Using CP2K 2026.2 with PBE+D4, the formation energy, volume per atom, effective electron mass and density were calculated for 9 crystals of space group I4/mmm, and the results are gathered in the table.

```json
[
  {"crystal": "Rb4SrMgZn2F12", "formation energy (eV/atom)": -2.938, "volume per atom (Å³)": 16.14, "electron mass (mₑ)": 0.57, "density (g/cm³)": 4.2},
  {"crystal": "CsAgO", "formation energy (eV/atom)": -0.719, "volume per atom (Å³)": 27.63, "electron mass (mₑ)": 0.50, "density (g/cm³)": 5.1},
  {"crystal": "K5Sr2Sb3", "formation energy (eV/atom)": -0.532, "volume per atom (Å³)": 41.96, "electron mass (mₑ)": 0.16, "density (g/cm³)": 2.9},
  {"crystal": "Bi2SeO2", "formation energy (eV/atom)": -1.064, "volume per atom (Å³)": 18.59, "electron mass (mₑ)": 0.16, "density (g/cm³)": 9.4},
  {"crystal": "RbAgO", "formation energy (eV/atom)": -0.695, "volume per atom (Å³)": 24.95, "electron mass (mₑ)": 0.56, "density (g/cm³)": 4.6},
  {"crystal": "NaAgO", "formation energy (eV/atom)": -0.782, "volume per atom (Å³)": 17.19, "electron mass (mₑ)": 0.54, "density (g/cm³)": 4.7},
  {"crystal": "CaO2", "formation energy (eV/atom)": -1.945, "volume per atom (Å³)": 12.32, "electron mass (mₑ)": 1.37, "density (g/cm³)": 3.2},
  {"crystal": "K5Ba2Sb3", "formation energy (eV/atom)": -0.519, "volume per atom (Å³)": 44.74, "electron mass (mₑ)": 0.17, "density (g/cm³)": 3.1},
  {"crystal": "KAgO", "formation energy (eV/atom)": -0.738, "volume per atom (Å³)": 22.36, "electron mass (mₑ)": 0.62, "density (g/cm³)": 4.0}
]
```

Broadly, crystals with a higher formation energy also tend to have a larger volume per atom. Still, there are departures from the trend, such as RbAgO and CsAgO. Here RbAgO has the higher formation energy, at −0.695 eV/atom against −0.719 eV/atom, while its volume per atom is smaller, at 24.95 Å³ against 27.63 Å³. Of all entries, K5Ba2Sb3 shows the largest volume per atom, 44.74 Å³, and CaO2 the smallest, 12.32 Å³.